**Elastic constant C12, transverse speed of sound and density of crystals of space group P3m1 that contain nitrogen**

For this part of the report we calculated the elastic constant C12, transverse speed of sound and density of 12 crystals of space group P3m1 that contain nitrogen using PBE in CP2K 2026.2, and the results are collected in the table.

\begin{tabular}{lrrr}
\hline
crystal & C12 (GPa) & transverse speed of sound (km/s) & density (g/cm³) \\
\hline
GaIn2Sb2N & 34.0 & 1.88 & 5.647 \\
In2PN & 56.8 & 2.41 & 5.376 \\
YGaN2 & 83.9 & 2.74 & 5.084 \\
ScInN2 & 109.5 & 3.08 & 5.075 \\
GaInN2 & 92.5 & 3.31 & 6.264 \\
Al2AsN & 73.2 & 3.44 & 3.616 \\
YScInN3 & 103.2 & 3.94 & 6.121 \\
B3AsPN & 168.9 & 4.59 & 3.988 \\
GaBPN & 69.3 & 5.24 & 4.311 \\
GaB2PN2 & 163.8 & 5.26 & 4.170 \\
AlBPN & 74.7 & 6.32 & 2.958 \\
B2PN & 91.4 & 7.76 & 3.121 \\
\hline
\end{tabular}

The highest transverse speed of sound we found belongs to B2PN, at 7.76 km/s. The lowest belongs to GaIn2Sb2N, at 1.88 km/s. Most of the time, the crystals whose transverse speed of sound is higher are the ones whose density is lower. GaInN2 and In2PN depart from this pattern. The transverse speed of sound is higher for GaInN2 (3.31 km/s) than for In2PN (2.41 km/s), yet the density of GaInN2, at 6.264 g/cm³, is higher than the 5.376 g/cm³ found for In2PN. The same thing happens with YScInN3 and YGaN2. Even though YScInN3 has the higher transverse speed of sound, at 3.94 km/s versus 2.74 km/s, its density is higher: 6.121 g/cm³ for YScInN3 and 5.084 g/cm³ for YGaN2.